## Table of densities for crystals that contain niobium

Here we give the densities of 8 crystals that contain niobium. The values come from WC calculations in Quantum ESPRESSO 7.5. The calculations do not give the mean atomic mass. We obtain it from the formula.

| crystal | structure | density (g/cm³) | mean atomic mass (u) |
|---|---|---|---|
| TaNbBi2 | Imm2 | 12.8 | 172.95 |
| NbAg | P4/mmm | 9.8 | 100.39 |
| NbAs | I4_1md | 8.0 | 83.91 |
| TaNbC2 | P-6 | 10.3 | 74.47 |
| NbV | CsCl type | 7.8 | 71.92 |
| NbO | Pm-3m | 7.3 | 54.45 |
| KNb4O5F | P4/mmm | 5.9 | 46.34 |
| NbAlO4 | P-4m2 | 5.2 | 30.65 |

Of all crystals here, TaNbBi2 has the highest density. Its value is 12.8 g/cm³. The lowest density belongs to NbAlO4, with 5.2 g/cm³. Crystals with a higher density mostly have a higher mean atomic mass as well. There are exceptions. Compare TaNbC2 and NbAg: density 10.3 g/cm³ and 9.8 g/cm³, mean atomic mass 74.47 u and 100.39 u. Here the crystal with the higher density has the lower mean atomic mass, against the trend. Density equals mean atomic mass divided by volume per atom. For NbAg the mean atomic mass is larger than for TaNbC2. But the volume per atom is larger too, 16.9 Å³ against 12.0 Å³. The volume wins, and NbAg is less dense.